Log entry, point defects in crystals that contain oxygen: change in volume per atom and maximum gap near the Fermi level

Below are calculated change in volume per atom and maximum gap near the Fermi level for 16 point defects in crystals that contain oxygen. The method throughout is PBEsol, and the code is VASP 6.6.1.

| crystal | crystal structure | defect | change in volume (%) | max. gap near the Fermi level (eV) |
|---|---|---|---|---|
| ZnN2O6 | Pa-3 | Al-doped, cell of 36 atoms | -4.0 | 3.065 |
| Sc2BiClO4 | P4/mmm | 25% P | 2.6 | 1.171 |
| AlInO3 | R3c | Si-doped, cell of 40 atoms | -0.4 | 2.186 |
| AlAgO2 | P6_3/mmc | Cd-doped, cell of 32 atoms | 4.2 | 1.202 |
| ScTaO4 | Pc | 6.25% N | 0.4 | 2.070 |
| MgZnO2 | I2_12_12_1 | Al-doped, −1% biaxial strain in the (100) plane, cell of 32 atoms | 0.2 | 1.920 |
| BaHf2SnO6 | Pmm2 | 8.33% F | 1.2 | 2.987 |
| LaCuSO | P4/nmm | Se-doped, cell of 32 atoms | 1.0 | 1.555 |
| LaCuSeO | P4/nmm | 12.5% Sr | 1.3 | 1.671 |
| YScO3 | R3c | 16.7% Cl | 14.6 | 3.939 |
| Ga4SnO8 | C2/m | Pb-doped, cell of 26 atoms | 4.2 | 0.868 |
| Nb2O5 | Pmmn | 10% Cl | 7.4 | 1.763 |
| ZrHfTi2O8 | Imm2 | Bi-doped, cell of 36 atoms | 3.4 | 0.979 |
| AlGaO3 | P2_1 | 8.33% N | 1.7 | 2.360 |
| ZnO | rock salt | 6.25% N | -0.1 | 0.682 |
| KLaO2 | R-3m | Ba-doped, cell of 28 atoms | 1.3 | 3.771 |

- Of all the entries, YScO3 with 16.7% Cl has the largest change in volume per atom, at 14.6 %, and Al-doped ZnN2O6 has the smallest, at -4.0 %.
- Plotting the change in volume per atom against the maximum gap near the Fermi level for this set gives no clear pattern.
- If we take only the 3 crystals that contain zinc, the change in volume per atom averages -1.3 %. Over the remaining crystals it averages 3.3 %.